# Calculated mean nearest-neighbour distance and density for crystals of two elements

Collected here are 19 crystals of two elements together with their mean nearest-neighbour distance and density, as calculated in LAMMPS with MEAM. Only the mean atomic mass is not a calculated result. It is obtained from the formula.

```json
[
  {"crystal": "Li5Mg", "structure": "P-62m", "mean atomic mass (u)": 9.83, "mean nearest-neighbour distance (Å)": 3.03, "density (g/cm³)": 0.799},
  {"crystal": "LiMg", "structure": "P-6m2", "mean atomic mass (u)": 15.62, "mean nearest-neighbour distance (Å)": 3.07, "density (g/cm³)": 1.170},
  {"crystal": "LiMg2", "structure": "P6_3/mmc", "mean atomic mass (u)": 18.52, "mean nearest-neighbour distance (Å)": 3.00, "density (g/cm³)": 1.419},
  {"crystal": "MgAl", "structure": "P2/m", "mean atomic mass (u)": 25.64, "mean nearest-neighbour distance (Å)": 2.89, "density (g/cm³)": 2.149},
  {"crystal": "Mg2Al5", "structure": "I4/mmm", "mean atomic mass (u)": 26.22, "mean nearest-neighbour distance (Å)": 2.91, "density (g/cm³)": 2.375},
  {"crystal": "MgAl4", "structure": "R-3m", "mean atomic mass (u)": 26.45, "mean nearest-neighbour distance (Å)": 2.86, "density (g/cm³)": 2.470},
  {"crystal": "Al6Ni", "structure": "I4/mmm", "mean atomic mass (u)": 31.51, "mean nearest-neighbour distance (Å)": 2.69, "density (g/cm³)": 3.432},
  {"crystal": "Al5Ni", "structure": "C2/m", "mean atomic mass (u)": 32.27, "mean nearest-neighbour distance (Å)": 2.67, "density (g/cm³)": 3.597},
  {"crystal": "YMg2", "structure": "P6_3/mmc", "mean atomic mass (u)": 45.84, "mean nearest-neighbour distance (Å)": 3.14, "density (g/cm³)": 2.979},
  {"crystal": "AlNi3", "structure": "Cu3Au type", "mean atomic mass (u)": 50.77, "mean nearest-neighbour distance (Å)": 2.52, "density (g/cm³)": 7.411},
  {"crystal": "CrFe", "structure": "CsCl type", "mean atomic mass (u)": 53.92, "mean nearest-neighbour distance (Å)": 2.49, "density (g/cm³)": 7.557},
  {"crystal": "Ti3Ni4", "structure": "R-3", "mean atomic mass (u)": 54.05, "mean nearest-neighbour distance (Å)": 2.46, "density (g/cm³)": 7.049},
  {"crystal": "FeCo2", "structure": "CdI2 type", "mean atomic mass (u)": 57.90, "mean nearest-neighbour distance (Å)": 2.49, "density (g/cm³)": 8.459},
  {"crystal": "FeNi3", "structure": "I4/mmm", "mean atomic mass (u)": 57.98, "mean nearest-neighbour distance (Å)": 2.50, "density (g/cm³)": 8.566},
  {"crystal": "CoNi4", "structure": "C2/m", "mean atomic mass (u)": 58.74, "mean nearest-neighbour distance (Å)": 2.49, "density (g/cm³)": 8.894},
  {"crystal": "NiCu", "structure": "CsCl type", "mean atomic mass (u)": 61.12, "mean nearest-neighbour distance (Å)": 2.45, "density (g/cm³)": 8.952},
  {"crystal": "CoCu3", "structure": "Cmcm", "mean atomic mass (u)": 62.39, "mean nearest-neighbour distance (Å)": 2.53, "density (g/cm³)": 8.811},
  {"crystal": "Ni2Pt", "structure": "P-3m1", "mean atomic mass (u)": 104.16, "mean nearest-neighbour distance (Å)": 2.55, "density (g/cm³)": 13.773},
  {"crystal": "AlPt3", "structure": "Cu3Au type", "mean atomic mass (u)": 153.06, "mean nearest-neighbour distance (Å)": 2.74, "density (g/cm³)": 17.548}
]
```

On the whole, the density is lower where the mean nearest-neighbour distance is larger, although the rule is not strict. Not every pair fits, however. Compared with Ti3Ni4, AlPt3 has the larger mean nearest-neighbour distance, 2.74 Å against 2.46 Å, and still its density of 17.548 g/cm³ is higher than the 7.049 g/cm³ of Ti3Ni4. Among these crystals, NiCu has the smallest mean nearest-neighbour distance, 2.45 Å, and YMg2 the largest, 3.14 Å.